Here we turn to 7 crystals of three elements. Their minimum direct gap, mean nearest-neighbour distance and effective hole mass, as listed in the table, come from calculations with PW91 performed in SIESTA.

<table>
<tr><th>crystal</th><th>structure</th><th>minimum direct gap (eV)</th><th>mean nearest-neighbour distance (Å)</th><th>hole mass (mₑ)</th></tr>
<tr><td>LaYO3</td><td>R-3c</td><td>4.21</td><td>2.272</td><td>0.9</td></tr>
<tr><td>Rb2HgF4</td><td>I4/mmm</td><td>3.51</td><td>2.414</td><td>0.9</td></tr>
<tr><td>Zn6SeS5</td><td>P3m1</td><td>1.74</td><td>2.361</td><td>0.4</td></tr>
<tr><td>TiRuO3</td><td>R3c</td><td>0.45</td><td>1.978</td><td>0.9</td></tr>
<tr><td>Y3NbO7</td><td>Cmmm</td><td>2.67</td><td>2.105</td><td>1.5</td></tr>
<tr><td>Sr2TiO4</td><td>I4/mmm</td><td>2.16</td><td>2.125</td><td>1.5</td></tr>
<tr><td>Mg3CdO4</td><td>P3m1</td><td>1.20</td><td>2.026</td><td>1.1</td></tr>
</table>

The table shows a general tendency for the mean nearest-neighbour distance to rise with the minimum direct gap, even if individual crystals depart from it. Counter to this trend, the minimum direct gap of Y3NbO7 (2.67 eV) is larger than that of Zn6SeS5 (1.74 eV), and yet the mean nearest-neighbour distance of Y3NbO7 (2.105 Å) is smaller than that of Zn6SeS5 (2.361 Å). The largest mean nearest-neighbour distance in the table, 2.414 Å, belongs to Rb2HgF4, whereas TiRuO3 has the smallest, 1.978 Å.